This entry records calculated maximum atomic spin moment and maximum gap near the Fermi level for 7 point defects in crystals that contain chlorine. All values were obtained with HSE06@PBE as implemented in GPAW. Structural relaxation was carried out separately, with PBE, before the present calculations.

```
crystal   crystal structure                                                             defect  max. spin moment of an atom (μB)  max. gap near the Fermi level (eV)
MgCdPCl          I2_12_12_1                                  Cl interstitial, cell of 33 atoms                              0.13                                 1.3
Mg2PCl                 P3m1                                       Cl vacancy, cell of 35 atoms                              0.05                                 0.9
CsTlICl                P4mm                                                           12.5% Se                              0.19                                 2.1
K5Br2Cl3               C2/m                                                            11.1% S                              0.44                                 2.8
MgCl2              P4_2/mnm  Te-doped, −1% biaxial strain in the (001) plane, cell of 24 atoms                              0.37                                 2.4
K3BrCl2               P-3m1                                       Br vacancy, cell of 35 atoms                              0.01                                 4.5
Li4Br3Cl              Pm-3m                                         Te-doped, cell of 32 atoms                              0.32                                 3.5
```

Comparing the maximum atomic spin moment with the maximum gap near the Fermi level across the table reveals no clear pattern. K5Br2Cl3 with 11.1% S shows the largest maximum atomic spin moment, 0.44 μB, whereas the Br vacancy in K3BrCl2 shows the smallest, 0.01 μB.